Results for crystals of space group P-3m1 that contain fluorine: volume per atom, band gap and formation energy

The table below lists the volume per atom, band gap and formation energy of 8 crystals of space group P-3m1 that contain fluorine, calculated with PBEsol in VASP.

```
crystal,volume per atom (Å³),band gap (eV),formation energy (eV/atom)
Cs2PtF6,18.4,2.609,-2.192
Rb2PtF6,16.3,2.577,-2.172
AlIn2F9,15.6,4.391,-2.842
K2SnF6,15.4,5.258,-2.751
BaCa2F6,15.4,6.654,-3.884
K2PtF6,14.8,2.506,-2.161
Al2InF9,13.6,5.387,-3.199
Na2PtF6,12.5,2.261,-2.022
```

In this set of crystals, the formation energy and the volume per atom do not appear to be related in any clear way. The largest volume per atom in the table belongs to Cs2PtF6 (18.4 Å³), and the smallest to Na2PtF6 (12.5 Å³).